**Computed values for crystals of space group P3m1: minimum direct gap and formation energy**

I calculated the minimum direct gap and formation energy of 14 crystals of space group P3m1 with optB88-vdW, using SIESTA 5.4.2, and put the results in the table below. The average atomic mass is fixed by the formula, so it doesn't depend on the calculations.

```
crystal	minimum direct gap (eV)	mean atomic mass (u)	formation energy (eV/atom)
WMoTe2S2	1.17	99.85	-0.567
Zn2Cd3HgSe6	0.18	95.20	-0.561
In4Se3S	0.20	91.03	-0.581
Ga2In2Se3S	0.31	79.76	-0.601
Zn2CdHgS4	0.63	71.50	-0.762
SiPbN2	1.23	65.82	-0.281
Mg2Cd2TeS3	0.34	62.15	-1.079
ZnBeSe2	2.25	58.08	-0.685
LaYO3	4.40	55.16	-3.840
GaAs3N4	0.69	43.81	0.328
Al2GaAsP2	1.46	43.43	-0.605
AlGaInN3	0.79	42.26	-0.804
ZnBeS2	3.28	34.63	-1.000
ZnBeO2	2.31	26.60	-2.178
```

In general, the minimum direct gap goes down as the mean atomic mass goes up. Where the mean atomic mass is higher, the minimum direct gap tends to be smaller. I'd point to WMoTe2S2 and Mg2Cd2TeS3 as one exception. The mean atomic mass is 99.85 u for WMoTe2S2 and 62.15 u for Mg2Cd2TeS3, while the minimum direct gap is 1.17 eV for WMoTe2S2 and 0.34 eV for Mg2Cd2TeS3, so the minimum direct gap of WMoTe2S2 is larger despite its higher mean atomic mass. Replacing one element by the next one down its group (ZnBeO2 2.31 eV, ZnBeS2 3.28 eV, ZnBeSe2 2.25 eV) doesn't shift the minimum direct gap the same way every time. The minimum direct gap ranges from 0.18 eV for Zn2Cd3HgSe6 up to 4.40 eV for LaYO3. I get a mean minimum direct gap of 2.61 eV for the 3 crystals that contain beryllium and 1.04 eV for all others. As a caveat, this kind of calculation can't tell which of these crystals can be made, and a few exist only on paper.